Band gap, volume per atom and net spin moment per atom of crystals that contain bismuth, computed values

The table below lists the band gap, volume per atom and net spin moment per atom of 9 crystals that contain bismuth, all calculated with r2SCAN+rVV10 in VASP 6.6.1.

<table>
<tr><th>crystal</th><th>structure</th><th>band gap (eV)</th><th>volume per atom (Å³)</th><th>net moment per atom (μB)</th></tr>
<tr><td>MnBiO3</td><td>R3m</td><td>0.0</td><td>12.4</td><td>0.80</td></tr>
<tr><td>MnBiO3</td><td>R3</td><td>0.6</td><td>12.1</td><td>0.20</td></tr>
<tr><td>MnBiO3</td><td>cubic perovskite</td><td>0.0</td><td>11.5</td><td>0.77</td></tr>
<tr><td>BiFeO3</td><td>R3m</td><td>1.6</td><td>12.7</td><td>0.00</td></tr>
<tr><td>BiFeO3</td><td>P4mm</td><td>1.6</td><td>12.9</td><td>0.00</td></tr>
<tr><td>RuBiO3</td><td>cubic perovskite</td><td>0.0</td><td>12.3</td><td>0.22</td></tr>
<tr><td>BiFeO3</td><td>R3c</td><td>1.8</td><td>12.2</td><td>0.00</td></tr>
<tr><td>KMnBi</td><td>P4/nmm</td><td>0.9</td><td>30.6</td><td>0.00</td></tr>
<tr><td>La2FeBiO6</td><td>R-3</td><td>0.7</td><td>14.3</td><td>0.50</td></tr>
</table>

Among the 4 crystals that contain manganese, the net spin moment per atom averages 0.44 μB, whereas the others give a mean of 0.14 μB. The net spin moment per atom and the band gap tend to move in opposite directions: where the net spin moment per atom is larger, the band gap is mostly smaller. This is not without exceptions. La2FeBiO6, whose net spin moment per atom of 0.50 μB is larger than that of MnBiO3 (R3) (0.20 μB), has a band gap of 0.7 eV, which is larger than the 0.6 eV of MnBiO3 (R3).